The table lists the lattice parameter c, Fermi velocity and volume per atom of 7 crystals of space group R3m that contain chlorine, calculated with PBEsol in Quantum ESPRESSO 7.5.

```json
[
  {"crystal": "KTiPCl", "c (Å)": 22.01, "mean Fermi velocity (×10⁵ m/s)": 1.020, "volume per atom (Å³)": 21.7},
  {"crystal": "NaTiNCl", "c (Å)": 19.20, "mean Fermi velocity (×10⁵ m/s)": 1.525, "volume per atom (Å³)": 14.6},
  {"crystal": "NiAgPCl", "c (Å)": 22.12, "mean Fermi velocity (×10⁵ m/s)": 2.344, "volume per atom (Å³)": 16.3},
  {"crystal": "NiAgAsCl", "c (Å)": 22.58, "mean Fermi velocity (×10⁵ m/s)": 2.870, "volume per atom (Å³)": 17.4},
  {"crystal": "Cd2SbCl", "c (Å)": 20.53, "mean Fermi velocity (×10⁵ m/s)": 3.724, "volume per atom (Å³)": 32.3},
  {"crystal": "Hg2PCl", "c (Å)": 21.11, "mean Fermi velocity (×10⁵ m/s)": 3.845, "volume per atom (Å³)": 27.8},
  {"crystal": "Cd2BiCl", "c (Å)": 20.50, "mean Fermi velocity (×10⁵ m/s)": 3.973, "volume per atom (Å³)": 34.0}
]
```

Crystals with a higher Fermi velocity tend to have a larger volume per atom. NiAgPCl deviates from this trend: its Fermi velocity (2.344 ×10⁵ m/s) exceeds that of KTiPCl (1.020 ×10⁵ m/s), yet its volume per atom (16.3 Å³) is smaller than that of KTiPCl (21.7 Å³). Cd2BiCl has the highest Fermi velocity in the table (3.973 ×10⁵ m/s), and KTiPCl has the lowest Fermi velocity (1.020 ×10⁵ m/s).